# Calculated band gap, density and volume per atom of crystals that contain oxygen

For 11 crystals that contain oxygen we give the band gap, density and volume per atom. All values were computed with PBEsol using VASP 6.6.1. Bear in mind that some of these crystals exist only on paper, and calculations like these cannot tell whether all of them can be made.

```json
[
  {"crystal": "CeHfO4", "structure": "P4/mmm", "band gap (eV)": 1.90, "density (g/cm³)": 8.981, "volume per atom (Å³)": 11.790},
  {"crystal": "TiC2O6", "structure": "C222", "band gap (eV)": 2.75, "density (g/cm³)": 2.725, "volume per atom (Å³)": 11.366},
  {"crystal": "CaMgTi2O6", "structure": "Imm2", "band gap (eV)": 2.38, "density (g/cm³)": 4.015, "volume per atom (Å³)": 10.593},
  {"crystal": "NbPb2O4", "structure": "I4/mmm", "band gap (eV)": 0.00, "density (g/cm³)": 9.126, "volume per atom (Å³)": 14.850},
  {"crystal": "Sc2AlFeO6", "structure": "Fm-3m", "band gap (eV)": 0.00, "density (g/cm³)": 4.712, "volume per atom (Å³)": 9.470},
  {"crystal": "InPO4", "structure": "Cmmm", "band gap (eV)": 1.02, "density (g/cm³)": 5.798, "volume per atom (Å³)": 10.014},
  {"crystal": "NaCdCO3F", "structure": "P-6m2", "band gap (eV)": 2.09, "density (g/cm³)": 3.866, "volume per atom (Å³)": 13.156},
  {"crystal": "Zn4CdO5", "structure": "Imm2", "band gap (eV)": 0.26, "density (g/cm³)": 5.981, "volume per atom (Å³)": 12.603},
  {"crystal": "Ca2GeO4", "structure": "P2_1/c", "band gap (eV)": 3.95, "density (g/cm³)": 3.629, "volume per atom (Å³)": 14.171},
  {"crystal": "CdCu7O8", "structure": "P3m1", "band gap (eV)": 0.00, "density (g/cm³)": 6.130, "volume per atom (Å³)": 11.601},
  {"crystal": "RbNbO3", "structure": "R3m", "band gap (eV)": 2.39, "density (g/cm³)": 5.606, "volume per atom (Å³)": 13.410}
]
```

On the whole, the band gap is smaller where the density is higher. The tendency does not hold for CeHfO4 and Sc2AlFeO6. Although CeHfO4 has the higher density of the two (8.981 g/cm³, 4.712 g/cm³), its band gap of 1.90 eV is larger than the 0.00 eV of Sc2AlFeO6. CeHfO4 (8.981 g/cm³) and NbPb2O4 (9.126 g/cm³) are close in density. Their band gaps, 1.90 eV and 0.00 eV, are not.